Crystals of space group P-6m2 that contain bromine compared by mean nearest-neighbour distance and transverse speed of sound

The table below lists the mean nearest-neighbour distance and transverse speed of sound of 6 crystals of space group P-6m2 that contain bromine. I calculated all values with PBE in VASP 6.6.1.

```
crystal    mean nearest-neighbour distance (Å)  transverse speed of sound (km/s)
ScV2BrN2                                 2.115                              3.54
Ti2PBr                                   2.543                              3.46
RbPb2PBr2                                3.190                              1.49
Cs3Br2Cl                                 3.629                              1.20
Cs3IBr2                                  3.750                              1.08
Tl3Br2Cl                                 3.329                              0.95
```

Cs3IBr2 has the largest mean nearest-neighbour distance here (3.750 Å), while ScV2BrN2 sits at the other end with 2.115 Å. As a rule of thumb, the mean nearest-neighbour distance and the transverse speed of sound pull in opposite directions here: where the mean nearest-neighbour distance is larger, the transverse speed of sound tends to be lower. The rule does not hold for Cs3Br2Cl compared with Tl3Br2Cl. Its mean nearest-neighbour distance is larger (3.629 Å versus 3.329 Å), but its transverse speed of sound is higher (1.20 km/s versus 0.95 km/s).